Point defects in crystals that contain tantalum: substitution energy, distance to the site's neighbours and change in volume per atom

I ran MACE-MPA-0 calculations in MACE for 12 point defects in crystals that contain tantalum. The table gives their substitution energy, distance to the site's neighbours and change in volume per atom.

\begin{tabular}{lrrrrr}
\hline
crystal & crystal structure & defect & substitution energy (eV) & mean distance to neighbours (Å) & change in volume (\%) \\
\hline
Li2TaNbO6 & R3 & Mg-doped, cell of 40 atoms & -0.957 & 2.1171 & 0.58 \\
TiTaNbC3 & P3m1 & V-doped, cell of 24 atoms & 0.402 & 2.1696 & -1.60 \\
TaNbCN & P3m1 & B-doped, cell of 36 atoms & 0.108 & 2.2327 & 0.31 \\
TaNbAl6 & Cmmm & W-doped, −0.75\% biaxial strain in the (010) plane, cell of 32 atoms & 1.012 & 2.7864 & -0.54 \\
Ta2NbP3 & Amm2 & Ti-doped, cell of 30 atoms & -0.528 & 2.4816 & -0.08 \\
TaSiC2 & P3m1 & Nb-doped, cell of 48 atoms & 0.060 & 2.1425 & 0.07 \\
TaNb2N3 & Cm & C-doped, cell of 36 atoms & 2.046 & 2.2407 & 0.31 \\
Ti3TaSi4 & Pmmm & Zr-doped, cell of 32 atoms & -0.575 & 2.8582 & 0.94 \\
TaCr3CN3 & P3m1 & B-doped, cell of 32 atoms & 0.275 & 2.2043 & -0.02 \\
Ti2TaVSi4 & Pmm2 & Zr-doped, cell of 32 atoms & -0.273 & 2.8819 & 2.26 \\
ScTaC2 & R-3m & N-doped, cell of 28 atoms & -1.888 & 2.2807 & -0.71 \\
KTaO3 & cubic perovskite & Ti-doped, cell of 40 atoms & 1.480 & 2.0355 & 0.14 \\
\hline
\end{tabular}

The substitution energy ranges from −1.888 eV for N-doped ScTaC2 to 2.046 eV for C-doped TaNb2N3. There is no clear link between distance to the site's neighbours and substitution energy among these crystals. Similar distance to the site's neighbours doesn't mean similar substitution energy here. B-doped TaNbCN and C-doped TaNb2N3 have 2.2327 Å and 2.2407 Å for the first, and 0.108 eV and 2.046 eV for the second. All defects here are neutral, and the energies assume atoms are exchanged with the pure elements.